## Computed energy above the bulk and density of states near the Fermi level of sheets that contain selenium

Calculated energy above the bulk and density of states near the Fermi level of 18 sheets that contain selenium are collected in the table. All values were obtained with PBE+D3(BJ) in GPAW 26.7.0.

```
crystal              form  energy above the bulk (J/m²)  DOS within 0.2 eV of the Fermi level (states/eV per atom)
NiSe             2 layers                          0.87                                                      1.218
TaNbTe2Se2       2 layers                          0.65                                                      0.836
ReSeS            5 layers                          0.68                                                      0.693
TaNb2Se6     single layer                          0.65                                                      0.657
NiPtSe2          2 layers                          0.88                                                      0.575
VMo2Se2S4    single layer                          0.61                                                      0.514
HfVTe2Se2        2 layers                          0.56                                                      0.480
TiTaSe2S2        2 layers                          0.58                                                      0.444
HfW2MoSe4S4  single layer                          0.57                                                      0.403
TaMo2SeS5    single layer                          0.60                                                      0.370
PtTeSe           5 layers                          0.95                                                      0.317
SnTeSe           2 layers                          0.44                                                      0.309
GeSe2        single layer                          0.39                                                      0.294
Pt2TeSe3         2 layers                          0.81                                                      0.276
ZrSnSe4          3 layers                          0.43                                                      0.246
TiSn2Se5S    single layer                          0.40                                                      0.230
Hf3Te3Se2S   single layer                          0.45                                                      0.219
TaSn3Se8     single layer                          0.38                                                      0.158
```

The density of states near the Fermi level is highest for NiSe (1.218 states/eV per atom) and lowest for TaSn3Se8 (0.158 states/eV per atom). The density of states near the Fermi level mostly increases together with the energy above the bulk.

The trend does not hold for Pt2TeSe3 and HfVTe2Se2. Although the energy above the bulk of Pt2TeSe3 is higher (0.81 J/m² compared with 0.56 J/m²), its density of states near the Fermi level is lower, at 0.276 states/eV per atom against 0.480 states/eV per atom. PtTeSe and TaNbTe2Se2 likewise do not follow the tendency. The energy above the bulk is higher for PtTeSe (0.95 J/m²) than for TaNbTe2Se2 (0.65 J/m²), whereas the density of states near the Fermi level is lower for PtTeSe (0.317 states/eV per atom) than for TaNbTe2Se2 (0.836 states/eV per atom).